Below are the mean nearest-neighbour distance, shear modulus and bulk modulus of 7 crystals that contain cadmium, all computed with LDA using VASP 6.6.1.

```
crystal	structure	mean nearest-neighbour distance (Å)	shear modulus (GPa)	bulk modulus (GPa)
MgZn2CdO4	P4/mmm	2.0790	71.8	181.54
Mg4CdO5	Immm	2.0785	104.8	169.84
CdSe	rock salt	2.7899	32.7	79.59
Zn2CdS3	P3m1	2.3250	27.9	77.77
ZnCd3TeSe2S	Cm	2.4669	18.8	59.65
Zn2CdTe3	P3m1	2.6285	21.1	51.46
Ca3Tl2Cd	P-3m1	3.2136	24.2	43.29
```

The largest mean nearest-neighbour distance belongs to Ca3Tl2Cd at 3.2136 Å, the smallest mean nearest-neighbour distance to Mg4CdO5 at 2.0785 Å. Mean nearest-neighbour distance and bulk modulus mostly run opposite: a larger mean nearest-neighbour distance usually comes with a lower bulk modulus. CdSe goes against this: its mean nearest-neighbour distance is larger than that of ZnCd3TeSe2S (2.7899 Å against 2.4669 Å), yet its bulk modulus is higher (79.59 GPa against 59.65 GPa).